We consider 7 crystals of space group C2/m that contain oxygen. Their band gaps were computed in GPAW at the HSE06@PBE level and are listed below. A prior relaxation with r2SCAN provided the crystal structures. Unlike the other columns, the mean atomic mass requires no calculation. The formula determines it.

```
crystal	band gap (eV)	mean atomic mass (u)
LuYSi2O7	6.63	39.3
Al4GeO8	5.91	23.7
Mg2Sb2O7	4.07	36.7
Hf2Al2O7	5.41	47.5
Al2O3	6.59	20.4
Si3GeO8	6.06	23.7
HfO2	6.80	70.2
```

The band gap spans a range from 4.07 eV for Mg2Sb2O7 to 6.80 eV for HfO2. Here the band gap does not follow the mean atomic mass in any clear way.